# Calculated values of density of states near the Fermi level and net spin moment per atom for crystals that contain bismuth

For 17 crystals that contain bismuth, the density of states near the Fermi level and net spin moment per atom were calculated with r2SCAN, using VASP. The results are collected in the following table. The atomic positions and cells had been relaxed with PBE before the present calculations were made. The mean atomic mass was derived from the formula of each crystal rather than from the calculations.

| crystal | structure | DOS within 0.2 eV of the Fermi level (states/eV per atom) | net moment per atom (μB) | mean atomic mass (u) |
|---|---|---|---|---|
| AlRuBi2O6 | I4/m | 0.46 | 0.104 | 64 |
| ScRuBi2O6 | R3 | 0.40 | 0.100 | 66 |
| CoIrBi2O6 | P4mm | 0.54 | 0.375 | 77 |
| SmCuBiO4 | I4mm | 0.70 | 0.689 | 70 |
| GaFe3Bi | R-3m | 0.51 | 1.433 | 89 |
| Mn2BiSb | P-6m2 | 0.39 | 1.854 | 110 |
| FeRuBi2O6 | C2/m | 0.36 | 0.595 | 67 |
| DyPtBi | half-Heusler | 2.55 | 1.628 | 189 |
| CaMnBi2 | P4/nmm | 0.52 | 1.091 | 128 |
| AlRuBi2O6 | Pmm2 | 0.20 | 0.108 | 64 |
| Fe2RuBiO6 | R3 | 0.49 | 0.100 | 52 |
| Sc2RuBiO6 | R3 | 0.46 | 0.100 | 50 |
| InCoAu2Bi | P3m1 | 0.58 | 0.410 | 155 |
| ScMnBi2O6 | R3 | 0.39 | 0.400 | 61 |
| Al2RuBiO6 | R3 | 0.40 | 0.100 | 46 |
| TiCuBi | P6_3/mmc | 0.57 | 0.393 | 107 |
| CrBiPO | P4/nmm | 0.27 | 0.599 | 77 |

The mean net spin moment per atom was 0.297 μB for the 11 crystals that contain oxygen and 1.135 μB for the others. In most cases, a crystal with a higher mean atomic mass than another also had a larger net spin moment per atom. One exception was InCoAu2Bi: its mean atomic mass was higher than that of GaFe3Bi (155 u against 89 u), yet its net spin moment per atom, 0.410 μB, was smaller than the 1.433 μB of GaFe3Bi. Similarly, TiCuBi showed a higher mean atomic mass than SmCuBiO4 (107 u and 70 u, respectively) and nevertheless a net spin moment per atom that was smaller (0.393 μB and 0.689 μB).